Values of minimum direct gap and density obtained for crystals of space group Pm

The following table contains the minimum direct gap and density of 10 crystals of space group Pm. These values were obtained by calculation with PBEsol, run in the unnamed plane-wave code.

| crystal | minimum direct gap (eV) | density (g/cm³) |
|---|---|---|
| AlIn3N4 | 0.365 | 6.30 |
| Pb2TeS | 0.443 | 7.72 |
| Ag6MoGeS8 | 0.865 | 5.12 |
| TaVO5 | 1.404 | 6.01 |
| Si3GeSn2N8 | 1.932 | 4.76 |
| Ta3Al3N8 | 1.970 | 6.61 |
| Mg4Te3Se | 2.004 | 3.69 |
| ZrHfSi4N8 | 2.230 | 4.79 |
| Si2Ge3SnN8 | 2.233 | 4.83 |
| Ca4ClF7 | 5.895 | 2.99 |

The density and the minimum direct gap generally moved in opposite directions: a higher density mostly went with a smaller minimum direct gap. This tendency did not hold for Ta3Al3N8 and Ag6MoGeS8. Although Ta3Al3N8 had the higher density (6.61 g/cm³ against 5.12 g/cm³), its minimum direct gap of 1.970 eV was larger than the 0.865 eV of Ag6MoGeS8.